### Crystals that contain tantalum: maximum zone-centre phonon frequency without LO shift, elastic constant C44 and mean nearest-neighbour distance

Below are calculated maximum zone-centre phonon frequency without LO shift, elastic constant C44 and mean nearest-neighbour distance for 14 crystals that contain tantalum. Method: MACE-MPA-0, program: MACE.

| crystal | max. phonon at Γ, no LO shift (cm⁻¹) | C44 (GPa) | mean nearest-neighbour distance (Å) |
|---|---|---|---|
| NaMg14Ta (P-6m2) | 243 | 17.38 | 3.089 |
| TaNbMnMo3 (R3m) | 226 | 52.34 | 2.686 |
| Ta6AlPt (Pm-3) | 167 | 80.36 | 2.615 |
| TaCo3 (Cu3Au type) | 231 | 154.18 | 2.584 |
| TaNb3SiC3 (P3m1) | 605 | 158.92 | 2.272 |
| Cs2TaNbO6 (P4/mmm) | 664 | 105.39 | 2.250 |
| TaNb2CN2 (P-6m2) | 489 | 76.18 | 2.227 |
| TaGaGeC (P3m1) | 469 | 21.18 | 2.219 |
| TiTaNbC3 (I4mm) | 658 | 179.02 | 2.193 |
| Ta3Nb4VC4 (P3m1) | 607 | 83.47 | 2.173 |
| Ta2InCuO6 (R32) | 811 | 34.13 | 2.106 |
| TaV3C4 (P-6m2) | 638 | 97.19 | 2.028 |
| Na2TaAsO6 (R-3) | 849 | 26.33 | 1.985 |
| LiTaO3 (R3c) | 894 | 86.71 | 1.953 |

Mean nearest-neighbour distance and maximum zone-centre phonon frequency without LO shift tend to move in opposite directions here. The crystals with a larger mean nearest-neighbour distance mostly show a lower maximum zone-centre phonon frequency without LO shift. This does not hold for Cs2TaNbO6 and Ta3Nb4VC4, though: the mean nearest-neighbour distance of Cs2TaNbO6 is larger (2.250 Å compared with 2.173 Å), yet its maximum zone-centre phonon frequency without LO shift is higher than that of Ta3Nb4VC4 (664 cm⁻¹ compared with 607 cm⁻¹). NaMg14Ta and Ta6AlPt are another exception: NaMg14Ta has the larger mean nearest-neighbour distance (3.089 Å against 2.615 Å), yet its maximum zone-centre phonon frequency without LO shift is higher (243 cm⁻¹ against 167 cm⁻¹). Mean maximum zone-centre phonon frequency without LO shift: 804 cm⁻¹ for the 4 crystals that contain oxygen, 433 cm⁻¹ for all others.